### Crystals that contain oxygen: band gaps

For 12 crystals that contain oxygen, the band gaps were calculated with mBJ using VASP, and the results are collected below. The structures used here come from an earlier relaxation with PBEsol. The column for the mean atomic mass is taken from the formula rather than from the calculations. Calculations of this type leave open whether every one of these crystals can be made, and some have only ever existed on paper.

| crystal | mean atomic mass (u) | band gap (eV) |
|---|---|---|
| NbAlO4 (P-4m2) | 30.65 | 3.0 |
| Ba2ZrTiO6 (Fm-3m) | 50.97 | 3.3 |
| InAgO2 (R-3m) | 63.67 | 1.3 |
| TiO2 (P3_221) | 26.62 | 4.3 |
| KNaSeO4 (P-3m1) | 29.29 | 6.6 |
| Li4H4SeSO10 (P1) | 15.14 | 6.9 |
| BaSrTi2O6 (Imm2) | 41.67 | 2.9 |
| GaInP2N4O2 (P1) | 33.45 | 4.1 |
| RbNaSeO4 (P-3m1) | 35.92 | 6.4 |
| SrZr3Pb2O9 (Amm2) | 61.31 | 4.4 |
| MgZn8SnO10 (P-4) | 41.30 | 1.6 |
| AlHO2 (Pa-3) | 15.00 | 7.2 |

- The band gap ranges from 1.3 eV for InAgO2 up to 7.2 eV for AlHO2.
- The band gap mostly falls as the mean atomic mass rises.
- SrZr3Pb2O9 and NbAlO4 go against this: SrZr3Pb2O9 has a mean atomic mass of 61.31 u and NbAlO4 one of 30.65 u, but the band gap is 4.4 eV for SrZr3Pb2O9 and 3.0 eV for NbAlO4, so that of SrZr3Pb2O9 is larger.
- The 3 crystals that contain selenium have a mean band gap of 6.6 eV, the others one of 3.6 eV.